Crystals that contain oxygen: calculated band gap and volume per atom

Calculations with PBEsol in Quantum ESPRESSO 7.5 provide the band gap and volume per atom of the 17 crystals that contain oxygen compiled below.

```
crystal    structure  band gap (eV)  volume per atom (Å³)
HfSi2GeO8        P-1          2.764                   9.2
HfWO4         P4/mmm          0.000                  10.1
HfTiGe2O8       Immm          1.504                  10.5
Mg2SnO4       spinel          2.018                  11.3
AlCuSO           R3m          0.000                  12.3
Ba2MgB2O6       R-3m          4.794                  12.3
Y2ScAlO6       P-6m2          3.131                  12.5
Ag2CO3          C2/m          0.264                  12.7
La2Ti2O7       Fd-3m          2.895                  12.7
Mo3O           P-31c          0.000                  13.0
HfGeSn2O8         Pm          1.654                  13.1
Sr2CrCuO4     P4/mmm          0.000                  13.1
TaNO            C2/m          2.224                  13.4
CrMoO6          Amm2          1.488                  13.8
AlSi2O6         C222          0.000                  15.1
BaTiSO2         Pmm2          1.441                  17.3
La2TeSO        I-4m2          1.576                  25.5
```

The volume per atom of La2TeSO, 25.5 Å³, is the largest volume per atom in the set. At the other end lies HfSi2GeO8, with 9.2 Å³. In this set, band gap and volume per atom do not appear to be related in any clear way. Separating the 3 crystals that contain sulfur from the others gives mean volume per atom values of 18.4 Å³ and 12.3 Å³, respectively.